The following 18 crystals that contain boron are shown with formation energy and density of states near the Fermi level. The calculations used PBEsol and were run in VASP 6.6.1.

| crystal | structure | formation energy (eV/atom) | DOS within 0.2 eV of the Fermi level (states/eV per atom) |
|---|---|---|---|
| GdNi3B | Pm-3m | −0.38 | 0.95 |
| FeCoB | Fmmm | −0.34 | 0.83 |
| FeCo3B4 | Pm | −0.46 | 0.55 |
| YPd2B2C | I4/mmm | −0.54 | 0.43 |
| LuNi2GeB2 | I4/mmm | −0.15 | 0.36 |
| CaB3C3 | R3m | 0.04 | 0.35 |
| Ag2BC2 | I4/mmm | 1.21 | 0.35 |
| TaB2 | P6/mmm | −0.70 | 0.34 |
| BSb3As4 | Amm2 | 0.25 | 0.32 |
| ScBSe3 | I-4m2 | −0.68 | 0.31 |
| AlGaB2P4 | Pmm2 | 0.29 | 0.29 |
| HgSnB2C | Pmn2_1 | 0.62 | 0.27 |
| LiAuB2C2 | P-3m1 | 0.07 | 0.26 |
| ZnAlIr4B4 | C2/m | −0.39 | 0.21 |
| B4AsN3 | P3m1 | −0.44 | 0.19 |
| AlBSbN | Pmc2_1 | −0.19 | 0.12 |
| Ga2BSbAs2 | I-4m2 | 0.08 | 0.06 |
| B3AsN2 | Imm2 | −0.35 | 0.02 |

No clear link between density of states near the Fermi level and formation energy appears in these data. The mean formation energy is 0.28 eV/atom for the 5 crystals that contain carbon and −0.27 eV/atom for the rest. Ag2BC2 has the highest formation energy in the table, 1.21 eV/atom. TaB2 has the lowest formation energy, −0.70 eV/atom.